**Calculated surface energy and electron affinity of films with (010) faces that contain tellurium**

For this report, the surface energy and electron affinity of 7 films with (010) faces that contain tellurium were calculated with PBEsol using GPAW, and the results are collected in the following table.

| crystal | crystal structure | film | surface energy (J/m²) | electron affinity (eV) |
|---|---|---|---|---|
| Bi2Sb2Te3Se3(010) | C2/m | 8.4 Å | 0.399 | 4.15 |
| Ag2Te(010) | P2_1/c | 4.4 Å | 0.354 | 4.00 |
| MnZnCdTe3(010) | Imm2 | 8.8 Å | 0.330 | 4.26 |
| Ge3SnTe4(010) | Cm | 8.4 Å | 0.327 | 4.09 |
| GeSnTeSe(010) | Cm | 8.4 Å | 0.282 | 4.05 |
| ZnCdHgTe3(010) | Imm2 | 6.7 Å | 0.281 | 3.84 |
| Ge2BiSbTe5(010) | Cm | 6.1 Å | 0.174 | 3.83 |

- The electron affinity ranges from 3.83 eV for Ge2BiSbTe5(010), which has the smallest electron affinity, up to 4.26 eV for MnZnCdTe3(010), which has the largest electron affinity.
- The surface energy and the electron affinity appear to be linked, since a higher surface energy generally comes with a larger electron affinity in this set.
- Ag2Te(010) does not follow this trend, however: its surface energy is higher than that of Ge3SnTe4(010) (0.354 J/m² against 0.327 J/m²), yet its electron affinity, 4.00 eV, is smaller than the 4.09 eV of Ge3SnTe4(010).